Bulk modulus, maximum zone-centre phonon frequency without LO shift and volume per atom of crystals that contain platinum from calculation

We calculated the bulk modulus, maximum zone-centre phonon frequency without LO shift and volume per atom of 12 crystals that contain platinum using SevenNet-l3i5 as implemented in SevenNet 0.13.0, and the results are collected in the following table.

```
crystal      structure  bulk modulus (GPa)  max. phonon at Γ, no LO shift (cm⁻¹)  volume per atom (Å³)
GdCdHgPt         F-43m                75.3                                 105.6                  22.2
PdPtGe2         Pmc2_1               121.1                                 211.4                  16.8
Cu4AgPt             Pm               156.0                                 235.3                  13.5
V6FePt            Pm-3               216.3                                 253.7                  13.1
Co2PdPt           P4mm               176.0                                 267.8                  13.6
Ca2MgPdPt         Imm2                65.3                                 268.6                  22.8
Ga2Cd3Pt3         Pmm2                88.3                                 277.8                  18.9
Fe2CoPt           Pmmm               247.7                                 301.8                  12.4
PtIr3SiGe3          Pm               172.8                                 344.1                  15.8
PtRu3SiGe3          Pm               174.9                                 350.5                  15.1
Zr4CoPt3Si4         Pm               177.6                                 354.4                  16.2
PtSi5SnC5         P3m1               180.0                                 824.6                  12.6
```

The bulk modulus ranges from 65.3 GPa for Ca2MgPdPt to 247.7 GPa for Fe2CoPt. Across the table, the bulk modulus generally runs opposite to the volume per atom: where the volume per atom is larger, the bulk modulus is usually lower. Not all pairs follow the trend. For Zr4CoPt3Si4, the volume per atom is larger than for Cu4AgPt (16.2 Å³ against 13.5 Å³), while the bulk modulus of Zr4CoPt3Si4 (177.6 GPa) is higher than that of Cu4AgPt (156.0 GPa). The 3 crystals that contain cobalt have a mean bulk modulus of 200.4 GPa, while the remaining ones average 138.9 GPa. These calculations do not establish that all of the crystals can be made. Some of them exist only on paper.